# Elastic constant C12, mean nearest-neighbour distance, transverse speed of sound and elastic constant C33 of crystals of space group R3m

For 19 crystals of space group R3m I calculated the elastic constant C12, mean nearest-neighbour distance, transverse speed of sound and elastic constant C33 with SevenNet-l3i5, running the calculations in SevenNet. The table lists the results. These results do not establish that all of the crystals can be produced. Some of them have so far only been described on paper.

```
crystal      C12 (GPa)  mean nearest-neighbour distance (Å)  transverse speed of sound (km/s)  C33 (GPa)
Mg3AlGaO6          151                                 1.96                              3.64        255
VWN                262                                 2.06                              1.80        320
KNaNb2O6            93                                 2.06                              2.27        188
RuBiO3             122                                 2.08                              1.76        102
ZrSnO3             108                                 2.10                              2.68        133
B4SbAs5             62                                 2.15                              2.26        130
HfPbO2F2            88                                 2.17                              2.09        147
NbWSiC             105                                 2.27                              2.60        343
CoNiRu2Si8         138                                 2.35                              2.12        249
Al4InP5             47                                 2.39                              3.65        154
AlGa2In2As5         36                                 2.53                              2.34         99
AlCoAg             107                                 2.54                              2.33        251
Al2SbAs             38                                 2.55                              2.45        101
MgCd3Se3S           36                                 2.62                              1.85         75
Sn4TeS7             19                                 2.63                              1.89         68
Cd5Te2SeS2          33                                 2.67                              1.62         68
AlIn3Bi2P2          31                                 2.69                              1.44         74
InCdSbSe            33                                 2.75                              1.56         65
CaZrAu2Sn2          64                                 2.82                              1.51         73
```

As a rule, the mean nearest-neighbour distance is smaller where the elastic constant C12 is higher, though not in every case. CoNiRu2Si8 has a higher elastic constant C12 than KNaNb2O6 (138 GPa against 93 GPa), yet its mean nearest-neighbour distance is larger (2.35 Å against 2.06 Å). The tendency likewise fails for AlCoAg against B4SbAs5. The elastic constant C12 is higher for AlCoAg (107 GPa) than for B4SbAs5 (62 GPa), while the mean nearest-neighbour distance is larger for AlCoAg (2.54 Å) than for B4SbAs5 (2.15 Å). ZrSnO3 and AlCoAg have nearly the same elastic constant C12 (108 GPa and 107 GPa), but clearly different mean nearest-neighbour distance: 2.10 Å against 2.54 Å.